The table below lists the work function and surface energy of 13 films with (001) faces, all calculated with LDA in Quantum ESPRESSO.

```
crystal,crystal structure,film,work function (eV),surface energy (J/m²)
WMo2Si6(001),C222,6.5 Å,4.479,2.346
VO2(001),P4_2/mnm,5.4 Å,5.299,1.555
Sr2CuO4(001),I4/mmm,18.1 Å,4.107,0.716
TiSi2(001),Cmcm,8.8 Å,4.730,1.955
HfSi(001),Pnma,7.8 Å,4.266,2.706
ZrHf2C3(001),Immm,4.9 Å,3.956,4.181
ReW2(001),Fmmm,6.6 Å,5.121,3.746
VNi2(001),Immm,3.7 Å,5.356,3.379
MnGe(001),P2_13,6.9 Å,4.572,1.906
Pt(001),fcc,7.8 Å,6.017,2.432
Cu3PdAs2(001),P-4m2,11.8 Å,4.948,0.978
TiNiGe(001),Pnma,10.5 Å,4.155,2.797
HfC(001),rock salt,4.6 Å,3.341,2.237
```

Among these crystals, the highest surface energy belongs to ZrHf2C3(001) (4.181 J/m²) and the lowest surface energy to Sr2CuO4(001) (0.716 J/m²). Here, surface energy and work function vary without any clear connection between them.